Table of crystals that contain lutetium: electronic permittivity, static permittivity, birefringence and maximum zone-centre phonon frequency without LO shift

This table covers 7 crystals that contain lutetium. For each, the electronic permittivity, static permittivity, birefringence and maximum zone-centre phonon frequency without LO shift were computed with LDA. VASP 6.6.1 was used.

| crystal | electronic relative permittivity | static relative permittivity | birefringence, extraordinary less ordinary index | max. phonon at Γ, no LO shift (cm⁻¹) |
|---|---|---|---|---|
| La2LuAlO6 (R-3) | 4.84 | 32 | −0.099 | 720 |
| LaLuO3 (P3m1) | 4.63 | 20 | −0.030 | 542 |
| LuTaO4 (I-4m2) | 4.50 | 40 | −0.102 | 720 |
| LuGaO3 (R3c) | 4.46 | 15 | −0.050 | 672 |
| LuYO3 (P3m1) | 4.46 | 18 | −0.033 | 542 |
| LuTaSi2O8 (I-4m2) | 4.21 | 12 | 0.073 | 1073 |
| LuAlO3 (R32) | 3.98 | 15 | −0.073 | 711 |

A clear link between maximum zone-centre phonon frequency without LO shift and birefringence is not seen here.